What follows is a table of 10 point defects in crystals that contain silver together with their outward shift of the neighbours, maximum shift of a host atom and defect formation energy. The values are not measured but calculated, using PBE as implemented in VASP.

| crystal | crystal structure | defect | mean outward shift of neighbours (Å) | max. shift of a host atom (Å) | defect formation energy (eV) |
|---|---|---|---|---|---|
| Hf2CdAg | P4mm | Ag-on-Hf antisite (next to 4 Ag and 8 Hf), −1.5% biaxial strain in the (001) plane, cell of 32 atoms | -0.020 | 0.053 | 0.83 |
| AgSe | zinc blende | Se-on-Ag antisite, cell of 32 atoms | -0.029 | 0.065 | 0.07 |
| AlAg | WC type | Ag-on-Al antisite, cell of 36 atoms | 0.013 | 0.081 | -0.34 |
| Al2CuAgO4 | P-6m2 | Cu-on-Al antisite, cell of 32 atoms | 0.084 | 0.090 | 6.48 |
| HfGa2Ag | P4/mmm | Hf-on-Ag antisite, cell of 32 atoms | 0.034 | 0.116 | 0.08 |
| CaAg2P2 | I4/mmm | Ca-on-Ag antisite, cell of 25 atoms | 0.088 | 0.131 | -0.80 |
| AgBiTeSe | R3m | Bi-on-Ag antisite, cell of 28 atoms | 0.099 | 0.132 | 0.74 |
| Ag3Sb | Pmm2 | Ag vacancy (site 1 of 3), cell of 31 atoms | -0.015 | 0.217 | 0.29 |
| CuAg7O4 | R-3m | Cu-on-Ag antisite (site 2 of 3), cell of 24 atoms | -0.245 | 0.248 | -0.23 |
| AgPb | CsCl type | Pb vacancy, cell of 31 atoms | -0.537 | 0.537 | 0.61 |

No clear connection between the outward shift of the neighbours and the maximum shift of a host atom can be made out in this table. Of the crystals listed, the Bi-on-Ag antisite in AgBiTeSe has the largest outward shift of the neighbours, 0.099 Å, and the Pb vacancy in AgPb the smallest, at -0.537 Å.

All defects are taken to be neutral, with energies given for the exchange of atoms with the pure elements.